This table lists the surface energy and mean nearest-neighbour distance of 9 films with (10-10) faces. The values were calculated with PET-MAD-S 1.6 in UPET.

<table>
<tr><th>crystal</th><th>crystal structure</th><th>film</th><th>surface energy (J/m²)</th><th>mean nearest-neighbour distance (Å)</th></tr>
<tr><td>WN(10-10)</td><td>wurtzite</td><td>7.6 Å</td><td>1.31</td><td>1.96</td></tr>
<tr><td>Al6Cu2Ru(10-10)</td><td>P-3m1</td><td>3.5 Å</td><td>1.66</td><td>2.41</td></tr>
<tr><td>Cs3RbI2Br2(10-10)</td><td>R-3m</td><td>7.4 Å</td><td>0.21</td><td>3.52</td></tr>
<tr><td>PdSb(10-10)</td><td>NiAs type</td><td>14.1 Å</td><td>0.70</td><td>2.71</td></tr>
<tr><td>AlAs(10-10)</td><td>wurtzite</td><td>3.5 Å</td><td>0.59</td><td>2.38</td></tr>
<tr><td>AuSn(10-10)</td><td>NiAs type</td><td>7.5 Å</td><td>0.67</td><td>2.79</td></tr>
<tr><td>MgTe(10-10)</td><td>wurtzite</td><td>11.9 Å</td><td>0.34</td><td>2.74</td></tr>
<tr><td>Sc2GaN3(10-10)</td><td>P-3m1</td><td>10.8 Å</td><td>3.08</td><td>2.05</td></tr>
<tr><td>PdTe2(10-10)</td><td>CdI2 type</td><td>10.6 Å</td><td>0.29</td><td>2.68</td></tr>
</table>

Of all crystals in the table, Sc2GaN3(10-10) has the highest surface energy, at 3.08 J/m². Cs3RbI2Br2(10-10) has the lowest surface energy, at 0.21 J/m². When the surface energy is higher, the mean nearest-neighbour distance is usually smaller. The trend does not hold for AuSn(10-10) and PdTe2(10-10). AuSn(10-10) has a surface energy of 0.67 J/m², while PdTe2(10-10) has 0.29 J/m². However, AuSn(10-10) has a mean nearest-neighbour distance of 2.79 Å, which is larger than the 2.68 Å of PdTe2(10-10). PdSb(10-10) and AlAs(10-10) are another exception. PdSb(10-10) has the higher surface energy, with 0.70 J/m² against 0.59 J/m². Still, its mean nearest-neighbour distance of 2.71 Å is larger than the 2.38 Å of AlAs(10-10).